**Computed mean nearest-neighbour distance, formation energy and maximum zone-centre phonon frequency without LO shift for crystals that contain silver**

Calculations with SevenNet-0, run in SevenNet, provide the mean nearest-neighbour distance, formation energy and maximum zone-centre phonon frequency without LO shift of the 11 crystals that contain silver below.

| crystal | structure | mean nearest-neighbour distance (Å) | formation energy (eV/atom) | max. phonon at Γ, no LO shift (cm⁻¹) |
|---|---|---|---|---|
| CuAg5Sn2 | Pm | 2.906 | −0.002 | 147.2 |
| AlAg | R-3m | 2.770 | −0.066 | 264.6 |
| Ti2CuAg | P3m1 | 2.722 | −0.023 | 239.2 |
| Fe2Co3Ag3 | P4mm | 2.528 | 0.208 | 235.8 |
| ZnNiAg | P-62m | 2.497 | 0.023 | 248.0 |
| ZnGaAgSe3 | Cm | 2.477 | −0.529 | 231.6 |
| LiAgCl2 | Pmn2_1 | 2.449 | −1.205 | 325.3 |
| CuAgO | half-Heusler | 2.374 | 0.165 | 162.7 |
| InAgSn2O6 | I-42m | 2.143 | −1.243 | 753.4 |
| GaAg3O3 | R32 | 1.974 | −0.497 | 639.8 |
| Cu3AgO2 | R-3m | 1.920 | −0.377 | 578.0 |

Of all entries, InAgSn2O6 has the highest maximum zone-centre phonon frequency without LO shift (753.4 cm⁻¹) and CuAg5Sn2 the lowest maximum zone-centre phonon frequency without LO shift (147.2 cm⁻¹). In most pairs of crystals, the one with the higher formation energy has the lower maximum zone-centre phonon frequency without LO shift. Compared with ZnGaAgSe3, AlAg has a higher formation energy (−0.066 eV/atom against −0.529 eV/atom) and still a maximum zone-centre phonon frequency without LO shift that is higher (264.6 cm⁻¹ against 231.6 cm⁻¹).